### Electron affinity, ionisation energy and band gap of films with (010) faces

This table gives electron affinity, ionisation energy and band gap for 12 films with (010) faces. Calculations done in VASP at the LAK level. Before these runs, all structures were relaxed with r2SCAN.

```
crystal	crystal structure	film	electron affinity (eV)	ionisation energy (eV)	band gap (eV)
OsP2(010)	Pnnm	8.8 Å	5.08	5.50	0.418
B4PN3(010)	Cm	6.8 Å	4.08	5.92	1.841
Al2GaSb3(010)	Imm2	19.6 Å	3.87	4.88	1.004
AlIn2As3(010)	Imm2	18.9 Å	3.81	5.25	1.444
CdSb(010)	Pbca	12.4 Å	3.76	4.58	0.817
BeCd4Te3Se2(010)	Cm	6.5 Å	3.62	5.72	2.094
Al2InBi2As(010)	Cm	8.9 Å	3.57	4.60	1.027
Cd2Pb3Se5(010)	C2/m	12.0 Å	3.33	4.84	1.509
Sc4AlN5(010)	Immm	6.7 Å	2.81	3.90	1.089
ZrHfO4(010)	Pmmn	7.1 Å	2.12	6.21	4.093
MgSiN2(010)	Pna2_1	16.2 Å	2.11	5.71	3.603
PbF2(010)	Pnma	7.7 Å	1.93	6.86	4.932
```

Most crystals here follow one pattern. The larger the electron affinity, the smaller the band gap. A few break it. B4PN3(010) is an exception with respect to Al2InBi2As(010). Its electron affinity is larger (4.08 eV against 3.57 eV), but its band gap is larger (1.841 eV against 1.027 eV). OsP2(010) has the largest electron affinity in the table, 5.08 eV. PbF2(010) has the smallest, 1.93 eV.